### Results for crystals of space group I4_1/amd: minimum optical phonon frequency, c-axis product of resistivity and mean free path and Drude plasma energy

We calculated minimum optical phonon frequency, c-axis product of resistivity and mean free path and Drude plasma energy for 10 crystals of space group I4_1/amd with PBEsol. The unnamed code was used for all runs. The results are listed below.

```
crystal  min. optical phonon at Γ (cm⁻¹)  c-axis product of resistivity and mean free path (×10⁻¹⁶ Ω m²)  Drude plasma energy (eV)
LaGa2                              50.54                                                            16.5                      3.77
LaGe2                              56.21                                                            14.4                      4.43
W2N                               107.82                                                             9.5                      5.65
LaSi2                             112.76                                                            11.7                      5.29
CaSi2                             114.78                                                            30.4                      4.03
SrSi2                             126.12                                                            35.5                      3.58
TaB2                              148.33                                                             6.6                      8.79
MoB2                              154.47                                                            10.2                      7.16
Al2N                              158.58                                                            20.9                      5.74
Ti2N                              220.76                                                            25.2                      3.05
```

Where the Drude plasma energy is higher, the c-axis product of resistivity and mean free path is mostly smaller. Compare Al2N with LaGe2. The Drude plasma energy is 5.74 eV for Al2N and 4.43 eV for LaGe2. The c-axis product of resistivity and mean free path is 20.9 ×10⁻¹⁶ Ω m² for Al2N and 14.4 ×10⁻¹⁶ Ω m² for LaGe2, so Al2N has the larger c-axis product of resistivity and mean free path despite its higher Drude plasma energy. SrSi2 has the largest c-axis product of resistivity and mean free path in the table, at 35.5 ×10⁻¹⁶ Ω m². TaB2 has the smallest, at 6.6 ×10⁻¹⁶ Ω m². The 3 crystals that contain silicon have a mean c-axis product of resistivity and mean free path of 25.9 ×10⁻¹⁶ Ω m². The others have a mean of 14.8 ×10⁻¹⁶ Ω m².